Here are 12 point defects in crystals that contain aluminium, and for each one we've got the maximum atomic spin moment and maximum gap near the Fermi level, computed with r2SCAN using the unnamed plane-wave code. Before any of this, the crystal structures were relaxed using PBEsol.

| crystal | crystal structure | defect | max. spin moment of an atom (μB) | max. gap near the Fermi level (eV) |
|---|---|---|---|---|
| Al2GaInO6 | Cm | Pb-doped, cell of 40 atoms | 0.27 | 1.25 |
| AlInCu2O4 | C2/m | In vacancy, −0.5% biaxial strain in the (001) plane, cell of 31 atoms | 0.29 | 1.38 |
| Al2In3P5 | Imm2 | Al vacancy, cell of 29 atoms | 0.20 | 1.55 |
| ScAl3Ga2N6 | Cm | Al vacancy (site 1 of 3), cell of 35 atoms | 0.58 | 2.14 |
| Al3GaO6 | Cm | Pb-doped, cell of 30 atoms | 0.16 | 2.18 |
| Al2GaN3 | Cmc2_1 | Al vacancy (site 1 of 2), cell of 47 atoms | 0.49 | 2.49 |
| TaAlO4 | C2/m | N-doped, cell of 36 atoms | 0.60 | 2.64 |
| LiAl10CuO16 | P2/m | F interstitial, cell of 29 atoms | 0.69 | 2.96 |
| Mg3Al2N4 | C2/c | Al vacancy, cell of 35 atoms | 0.34 | 3.05 |
| NbAlO4 | Pnc2 | Zn-doped, cell of 24 atoms | 0.35 | 3.16 |
| AlGaO3 | Cm | Zn-doped, cell of 30 atoms | 0.14 | 3.81 |
| K2NaAlF6 | Fm-3m | Hg-doped, cell of 40 atoms | 0.32 | 4.84 |

As far as this table goes, maximum atomic spin moment and maximum gap near the Fermi level look unrelated. Of all the crystals listed, the F interstitial in LiAl10CuO16 comes out with the largest maximum atomic spin moment, 0.69 μB, while Zn-doped AlGaO3 has the smallest, 0.14 μB.